This table gathers calculated values of volume per atom and density for 17 crystals that contain oxygen. The calculations used CHGNet 0.3.0 and were run in the chgnet package. The mean atomic mass comes from the formula alone and needs no calculation.

| crystal | structure | volume per atom (Å³) | density (g/cm³) | mean atomic mass (u) |
|---|---|---|---|---|
| LiNbFeBiO6 | Pm | 14.418 | 5.31 | 46 |
| Mn2P2O7 | C2/m | 11.917 | 3.60 | 26 |
| Ca6TiO8 | Fm-3m | 14.318 | 3.22 | 28 |
| SrCrO2 | P4/mmm | 14.318 | 4.98 | 43 |
| SrFeO2 | P4/mmm | 14.409 | 5.06 | 44 |
| VMoO5 | Amm2 | 13.155 | 4.09 | 32 |
| BaSrFeBiO6 | F-43m | 14.330 | 6.79 | 59 |
| TaO2 | rutile | 11.982 | 9.84 | 71 |
| Sr2ZrTiO6 | Fm-3m | 13.489 | 5.05 | 41 |
| NbAlO4 | P-4m2 | 10.290 | 4.95 | 31 |
| Si2N2O | Cmc2_1 | 12.175 | 2.73 | 20 |
| BaHfAl2O6 | P4/mmm | 10.675 | 7.25 | 47 |
| W2MoO9 | Cmmm | 15.656 | 5.37 | 51 |
| SrVInO4 | I4mm | 13.532 | 5.56 | 45 |
| BaSrZrTiO6 | F-43m | 13.848 | 5.52 | 46 |
| CaRuO3 | cubic perovskite | 12.164 | 5.16 | 38 |
| RuPbO3 | I4/mcm | 12.630 | 9.37 | 71 |

The mean atomic mass and the density broadly rise together: where the mean atomic mass is higher, the density is mostly higher. Compare SrCrO2 and CaRuO3: the mean atomic mass is higher for SrCrO2 (43 u against 38 u), while the density of SrCrO2 is lower (4.98 g/cm³ against 5.16 g/cm³). The lower density of SrCrO2 compared with CaRuO3 follows from its volume per atom of 14.318 Å³ against 12.164 Å³, which outweighs its heavier atoms.